This table covers 8 films that contain iron. Its columns give the surface energy and mean nearest-neighbour distance, computed with MACE-MPA-0 using MACE 0.3.16.

| crystal | crystal structure | film | surface energy (J/m²) | mean nearest-neighbour distance (Å) |
|---|---|---|---|---|
| ZrFe2Si2(100) | I4/mmm | 5.7 Å | 2.35 | 2.363 |
| FeNiB2(010) | Pmc2_1 | 7.9 Å | 2.29 | 1.914 |
| VFe(110) | CsCl type | 8.0 Å | 2.36 | 2.406 |
| AlFe(110) | CsCl type | 6.1 Å | 1.84 | 2.454 |
| Fe3Co2Ni(100) | Cmmm | 7.8 Å | 2.30 | 2.426 |
| LaFeSi(100) | P4/nmm | 8.1 Å | 1.16 | 2.459 |
| FePd3(110) | Pmmm | 6.7 Å | 1.39 | 2.686 |
| FeNi(100) | C2/m | 12.2 Å | 2.15 | 2.482 |

The surface energy and the mean nearest-neighbour distance tend to go opposite ways. A higher surface energy usually comes with a smaller mean nearest-neighbour distance. There can be exceptions. VFe(110) and FeNiB2(010) break the pattern. The surface energy of VFe(110) is higher: 2.36 J/m² against 2.29 J/m². But its mean nearest-neighbour distance is larger: 2.406 Å against 1.914 Å. Take FeNiB2(010) and Fe3Co2Ni(100). The surface energy barely differs, 2.29 J/m² versus 2.30 J/m². The mean nearest-neighbour distance does differ, 1.914 Å versus 2.426 Å.